The table below lists the gap between filled and empty levels and maximum atomic spin moment of 10 silicon vacancies, all calculated with HSE06 in VASP. The crystal structures were relaxed beforehand with r2SCAN, not with the method used for these values.

<table>
<tr><th>crystal</th><th>crystal structure</th><th>defect</th><th>gap between filled and empty levels (eV)</th><th>max. spin moment of an atom (μB)</th></tr>
<tr><td>SiO2</td><td>P4_2/mnm</td><td>Si vacancy, cell of 23 atoms</td><td>0.104</td><td>0.5</td></tr>
<tr><td>Si3Sn</td><td>P3m1</td><td>Si vacancy (next to 4 Si), cell of 35 atoms</td><td>0.000</td><td>0.0</td></tr>
<tr><td>MgZnSiO4</td><td>Cm</td><td>Si vacancy (site 2 of 2), cell of 27 atoms</td><td>1.022</td><td>1.5</td></tr>
<tr><td>Si3Ge3N8</td><td>Cc</td><td>Si vacancy (site 1 of 3), cell of 27 atoms</td><td>0.000</td><td>0.7</td></tr>
<tr><td>Si2GeSnO8</td><td>Cmm2</td><td>Si vacancy (site 2 of 2), cell of 23 atoms</td><td>0.000</td><td>0.6</td></tr>
<tr><td>Al2SiO5</td><td>P-1</td><td>Si vacancy (site 1 of 2), cell of 31 atoms</td><td>2.736</td><td>0.7</td></tr>
<tr><td>Si3SnO8</td><td>Cmmm</td><td>Si vacancy (site 1 of 2), cell of 23 atoms</td><td>0.791</td><td>0.7</td></tr>
<tr><td>SnSiO4</td><td>Cmmm</td><td>Si vacancy, cell of 23 atoms</td><td>0.000</td><td>0.6</td></tr>
<tr><td>Si3N4</td><td>I-43d</td><td>Si vacancy, cell of 27 atoms</td><td>1.486</td><td>0.5</td></tr>
<tr><td>Si5GeN8</td><td>I-4</td><td>Si vacancy (site 2 of 2), cell of 27 atoms</td><td>1.446</td><td>0.5</td></tr>
</table>

Do not look for a trend between the gap between filled and empty levels and the maximum atomic spin moment here, because the table does not show one. For the 4 entries that contain tin, the mean gap between filled and empty levels comes to 0.198 eV. For all other entries it is 1.132 eV.